**Computed band gap and formation energy for crystals of space group I4_1/amd**

The table lists the band gap and formation energy of 14 crystals of space group I4_1/amd, calculated with LDA in VASP.

```
crystal  band gap (eV)  formation energy (eV/atom)
HfO2             4.343                       -3.95
ThGeO4           3.922                       -3.16
ZrO2             3.885                       -3.81
NbBO4            2.842                       -3.05
TiO2             2.037                       -3.46
In2S3            0.948                       -0.67
CaSi2            0.000                       -0.46
WB               0.000                       -0.42
LiAgH2           0.000                       -0.19
V2N              0.000                       -1.16
TaO2             0.000                       -2.99
NbO2             0.000                       -2.96
MgCuO2           0.000                       -1.92
ZrNbN2           0.000                       -1.80
```

The highest formation energy in the table belongs to LiAgH2 (-0.19 eV/atom). The lowest belongs to HfO2 (-3.95 eV/atom). As a rule, though not without exception, the crystals with a higher formation energy show a smaller band gap. The tendency does not hold for In2S3 compared with TaO2. Although the formation energy of In2S3 is higher, -0.67 eV/atom as opposed to -2.99 eV/atom, its band gap of 0.948 eV is larger than the 0.000 eV of TaO2. For the 8 crystals that contain oxygen, the formation energy averages -3.16 eV/atom. The remaining crystals average -0.78 eV/atom. Along TiO2 -3.46 eV/atom, ZrO2 -3.81 eV/atom, HfO2 -3.95 eV/atom, the formation energy declines consistently as the varying element descends its group.